Maximum shift of a host atom, outward shift of the neighbours and gap between filled and empty levels of point defects in crystals that contain zinc

Listed are 18 point defects in crystals that contain zinc with their maximum shift of a host atom, outward shift of the neighbours and gap between filled and empty levels, as calculated with PBEsol in the unnamed plane-wave code.

| crystal | crystal structure | defect | max. shift of a host atom (Å) | mean outward shift of neighbours (Å) | gap between filled and empty levels (eV) |
|---|---|---|---|---|---|
| Zn3Cd3Te4Se2 | P3m1 | Se vacancy (next to 3 Cd and 1 Zn), cell of 35 atoms | 0.79 | -0.32 | 0.4 |
| Zn5Te3S2 | R3m | Zn-on-Te antisite (site 3 of 3), cell of 30 atoms | 0.81 | -0.17 | 0.4 |
| ZnSnAsP | Cc | P-on-Sn antisite, cell of 32 atoms | 0.26 | -0.19 | 0.0 |
| ZnHg2Te3 | C2 | Hg-on-Zn antisite, −2% biaxial strain in the (100) plane, cell of 24 atoms | 0.20 | 0.12 | 0.3 |
| ZnCd2Hg3Te3S3 | Cm | Te-on-Hg antisite (site 2 of 2), cell of 36 atoms | 0.24 | 0.10 | 0.0 |
| Mg2ZnO3 | P2_1/m | O vacancy (next to 3 Mg and 3 Zn), cell of 23 atoms | 0.33 | -0.05 | 2.2 |
| Zn5Cd5Te8S2 | Cm | Cd vacancy (site 4 of 5), cell of 39 atoms | 0.34 | -0.27 | 0.0 |
| Zn3CdO4 | P3m1 | O vacancy (site 2 of 4), cell of 31 atoms | 0.31 | -0.14 | 0.2 |
| ZnCdHgTe3 | P3m1 | Zn vacancy, −2.4% biaxial strain in the (0001) plane, cell of 23 atoms | 0.37 | -0.19 | 0.0 |
| ZnAl3GaCdO8 | R3m | Cd-on-Al antisite, cell of 28 atoms | 0.27 | 0.21 | 0.0 |
| MgZn2Te3 | Imm2 | Te vacancy (next to 2 Mg and 2 Zn), cell of 29 atoms | 0.87 | -0.33 | 1.6 |
| InGaZnO4 | R3m | In-on-Ga antisite, cell of 28 atoms | 0.16 | 0.13 | 1.1 |
| MgZn3F8 | Immm | Zn vacancy (site 1 of 2), cell of 35 atoms | 0.18 | 0.14 | 0.0 |
| ZnIn2Se4 | I-4 | In-on-Zn antisite, −1% biaxial strain in the (001) plane, cell of 35 atoms | 0.16 | 0.16 | 0.0 |
| Zn2Cd3Te3S2 | R3m | S-on-Te antisite (next to 4 Cd), cell of 30 atoms | 0.32 | -0.23 | 0.0 |
| Zn2SeS | P3m1 | Zn vacancy (next to 1 S and 3 Se), cell of 35 atoms | 0.19 | -0.16 | 0.0 |
| ZnGeO3 | R-3 | Zn-on-Ge antisite, cell of 40 atoms | 0.14 | 0.10 | 0.2 |
| ZnWO4 | P2/c | O vacancy (2-fold site), cell of 23 atoms | 0.18 | 0.18 | 0.0 |

The Cd-on-Al antisite in ZnAl3GaCdO8 has the largest outward shift of the neighbours in the table, at 0.21 Å, and the Te vacancy in MgZn2Te3 the smallest, at -0.33 Å. Crystals with a larger maximum shift of a host atom generally have a smaller outward shift of the neighbours. The Cd-on-Al antisite in ZnAl3GaCdO8 departs from this: its maximum shift of a host atom is larger than that of the Zn-on-Ge antisite in ZnGeO3 (0.27 Å against 0.14 Å), yet its outward shift of the neighbours is larger (0.21 Å against 0.10 Å).